Computed values for crystals of space group Immm that contain sulfur: formation energy and band gap

Here we turn to 6 crystals of space group Immm that contain sulfur, whose formation energy and band gap were calculated with PBEsol. All calculations were made in Quantum ESPRESSO, and the table below sets out the results.

| crystal | formation energy (eV/atom) | band gap (eV) |
|---|---|---|
| Mg5Zn2S7 | −1.219 | 0.86 |
| NbPS | −0.959 | 0.00 |
| Ba3Se2S | −2.080 | 1.85 |
| TaNbV2S8 | −0.903 | 0.00 |
| Sn2SN2 | 0.082 | 0.00 |
| Mg3Zn2S5 | −1.110 | 1.26 |

Crystals with a higher formation energy tend to have a smaller band gap, though the rule is not without exceptions. The tendency does not hold for Mg3Zn2S5 and Mg5Zn2S7. Here the crystal with the higher formation energy, Mg3Zn2S5 (−1.110 eV/atom against −1.219 eV/atom), has the larger band gap: 1.26 eV against 0.86 eV.